Using VASP 6.6.1 at the PBEsol level, we obtained the band gap and ionisation energy of 12 films that contain magnesium, as listed below.

\begin{tabular}{lrrrr}
\hline
crystal & crystal structure & film & band gap (eV) & ionisation energy (eV) \\
\hline
Mg2AsCl(11-20) & R3m & 6.5 Å & 0.6 & 4.63 \\
MgZnCdO3(100) & Imm2 & 5.0 Å & 1.2 & 5.44 \\
Mg5Zn10Te9Se6(100) & – & 11 Å, Se at the surface & 1.6 & 5.45 \\
MgSiO3(001) & C2/c & 4.9 Å & 3.4 & 5.79 \\
MgCdTeS(11-20) & P3m1 & 6.5 Å & 2.0 & 5.80 \\
MgCdTe2(11-20) & P3m1 & 4.6 Å & 2.6 & 5.82 \\
MgSe(110) & zinc blende & 6.3 Å & 2.6 & 5.96 \\
MgCd2S3(11-20) & P3m1 & 6.1 Å & 2.2 & 6.00 \\
K2MgCl4(100) & I4/mmm & 9.8 Å & 4.5 & 6.29 \\
Na2MgCl4(100) & Pbam & 10.3 Å & 3.9 & 6.76 \\
MgTaNbO6(101) & P-42\_1m & 8.4 Å & 2.8 & 7.74 \\
MgF2(100) & rutile & 13.9 Å & 6.4 & 9.52 \\
\hline
\end{tabular}

The band gap ranges from 0.6 eV for Mg2AsCl(11-20) to 6.4 eV for MgF2(100). Crystals with a higher ionisation energy tend to have a larger band gap as well. One departure from this trend involves MgCd2S3(11-20) and MgSiO3(001): although the ionisation energy of MgCd2S3(11-20) is higher (6.00 eV versus 5.79 eV), its band gap, 2.2 eV, is smaller than that of MgSiO3(001), 3.4 eV.